Calculated with PBE in VASP, the mean nearest-neighbour distances of 9 crystals that contain oxygen are collected in the table below. Unlike the other columns, the mean atomic mass follows directly from the formula.

| crystal | mean nearest-neighbour distance (Å) | mean atomic mass (u) |
|---|---|---|
| Li4TiO4 (Cmcm) | 1.89 | 15.51 |
| Si2GeSnO8 (P1) | 1.70 | 31.29 |
| KScZr2O6 (Pmm2) | 2.10 | 36.25 |
| MnSnO3 (R3c) | 2.09 | 44.33 |
| LuGa3O6 (Cm) | 1.91 | 48.01 |
| NaZr2BiO6 (Fm-3m) | 2.24 | 51.04 |
| Ba2SrNb3O9 (P-3m1) | 2.22 | 52.33 |
| Zn6Cu2CO (P4/mmm) | 2.19 | 54.74 |
| LaLu2YO6 (P4/mmm) | 2.27 | 67.38 |

The largest mean nearest-neighbour distance in the table belongs to LaLu2YO6, at 2.27 Å, and the smallest to Si2GeSnO8, at 1.70 Å. Where the mean atomic mass is higher, the mean nearest-neighbour distance is usually larger too. Compare LuGa3O6 with KScZr2O6: the mean atomic mass is 48.01 u against 36.25 u, while the mean nearest-neighbour distance is 1.91 Å against 2.10 Å, so LuGa3O6 has the smaller mean nearest-neighbour distance despite the higher mean atomic mass. Some of these crystals exist only on paper, and calculations of this kind do not show which can be made.